The table lists the volume per atom and density of 10 crystals of space group I4/mmm, calculated with LDA in the unnamed code.

```
crystal  volume per atom (Å³)  density (g/cm³)
Ca                      37.56              1.8
Al                      16.22              2.8
TiAl3                   15.15              3.5
TiH2                     6.80              4.1
Sn                      25.91              7.6
Zn3Pd                   13.18              9.5
Cu                      10.94              9.6
Zn3Rh                   12.86              9.7
SnBi3                   28.93             10.7
PdBi2                   23.48             12.4
```

- The volume per atom ranges from 6.80 Å³ for TiH2 to 37.56 Å³ for Ca.
- Across these crystals, density and volume per atom vary without a clear connection.
- The density of a crystal is its mean atomic mass over its volume per atom. For mass in u and volume in Å³, the factor 1.6605 converts the ratio to g/cm³.